The table covers 11 crystals of four elements. Their densities of states near the Fermi level were not measured but calculated, using revPBE as implemented in SIESTA. Before these calculations, all structures were relaxed with PBEsol. Mean atomic masses were taken from the formulas, not from the calculations.

| crystal | DOS within 0.2 eV of the Fermi level (states/eV per atom) | mean atomic mass (u) |
|---|---|---|
| NaScCdHg (P4mm) | 0.72 | 95.2 |
| ZrTi2N2O (I4mm) | 0.52 | 38.5 |
| Hf6Al2CN (C2/m) | 0.49 | 115.1 |
| HfVWC3 (P3m1) | 0.46 | 74.9 |
| In2W2BC (Amm2) | 0.45 | 103.4 |
| Ti4Al2CN (P-3m1) | 0.45 | 33.9 |
| Ga2W2BC (Amm2) | 0.44 | 88.3 |
| Lu6ZnSnC2 (P4/mmm) | 0.36 | 125.8 |
| CoNiSiGe (Pmc2_1) | 0.34 | 54.6 |
| Ba2Mn3As2O2 (I-4m2) | 0.33 | 69.0 |
| PtIrSiGe (P2_1/m) | 0.15 | 122.0 |

Knowing the mean atomic mass of a crystal here gave no clear indication of its density of states near the Fermi level. At the two ends of the range of density of states near the Fermi level stood NaScCdHg with 0.72 states/eV per atom and PtIrSiGe with 0.15 states/eV per atom.